Listed below are 7 point defects in crystals that contain barium together with their maximum shift of a host atom and outward shift of the neighbours. These quantities were computed with PET-OMat-S, and the calculations were run in UPET.

| crystal | crystal structure | defect | max. shift of a host atom (Å) | mean outward shift of neighbours (Å) |
|---|---|---|---|---|
| BaTiO3 | Amm2 | Ti vacancy, −2.4% biaxial strain in the (001) plane, cell of 29 atoms | 0.34 | 0.2 |
| BaMg2 | P6_3/mmc | Mg vacancy (12-fold site), cell of 35 atoms | 0.13 | 0.0 |
| Ba2LuNbO6 | Fm-3m | Ba vacancy, cell of 29 atoms | 0.11 | 0.1 |
| Ba2TiSnO6 | Fm-3m | Ti-on-Ba antisite, cell of 30 atoms | 0.65 | 0.0 |
| BaPtSi3 | I4mm | Ba vacancy, cell of 24 atoms | 0.16 | -0.1 |
| AcBa3 | P6_3/mmc | Ba vacancy, cell of 23 atoms | 0.20 | 0.0 |
| BaPtP | P2_13 | Pt-on-P antisite, cell of 24 atoms | 0.29 | 0.3 |

The outward shift of the neighbours does not follow the maximum shift of a host atom in any recognizable way across the crystals listed. Of all the entries, the Ti-on-Ba antisite in Ba2TiSnO6 shows the largest maximum shift of a host atom (0.65 Å), while the Ba vacancy in Ba2LuNbO6 shows the smallest maximum shift of a host atom (0.11 Å).